# Table of density of states near the Fermi level and density of states at the Fermi level for crystals that contain selenium

For 7 crystals that contain selenium, the density of states near the Fermi level and density of states at the Fermi level were calculated with PBE using CP2K. The results are given in the table. Structural relaxation was carried out beforehand with PBE+D3(BJ). The column of mean atomic masses follows from the formulas and requires no calculation of the crystals.

```
crystal	structure	mean atomic mass (u)	DOS within 0.2 eV of the Fermi level (states/eV per atom)	DOS at the Fermi level (states/eV per atom)
TiSeS	P-3m1	52.97	0.3	0.28
NbSeS	R3m	67.98	0.9	0.92
NbMoSe2S2	P-6m2	68.49	0.5	0.50
TaMoSe2S2	P-6m2	83.16	0.4	0.46
NbPtSe2S2	P2/m	85.01	0.6	0.73
Re2SeS3	P3m1	91.26	0.8	0.86
PtSe2	CdI2 type	117.67	0.2	0.26
```

The two orderings, by density of states near the Fermi level and by density of states at the Fermi level, are the same for all crystals in the table. With 0.92 states/eV per atom, the density of states at the Fermi level of NbSeS is the highest in the set. With 0.26 states/eV per atom, that of PtSe2 is the lowest. The mean density of states at the Fermi level is 0.72 states/eV per atom over the 3 entries that contain niobium and 0.47 states/eV per atom over all other entries.